### Sheets that contain cobalt: mean nearest-neighbour distance, work function and net spin moment per atom

Calculated here with PBE in VASP: mean nearest-neighbour distance, work function and net spin moment per atom of 6 sheets that contain cobalt, one row per crystal.

```
crystal,mean nearest-neighbour distance (Å),work function (eV),net moment per atom (μB)
CoNiBr4,2.56,5.941,0.833
Cd2FeCoBr8,2.65,5.612,0.583
CoI2,2.78,5.391,0.945
CoICl,2.45,4.967,0.553
CoMoSe2S2,2.35,4.909,0.164
CoSe,2.31,4.190,0.216
```

Looking down the net spin moment per atom column, the values run from 0.164 μB for CoMoSe2S2 to 0.945 μB for CoI2. There is a general tendency for a larger net spin moment per atom to come with a larger mean nearest-neighbour distance. Not every pair follows the tendency. The net spin moment per atom of CoNiBr4 is larger than that of Cd2FeCoBr8 (0.833 μB versus 0.583 μB), while its mean nearest-neighbour distance of 2.56 Å is smaller than the 2.65 Å of Cd2FeCoBr8.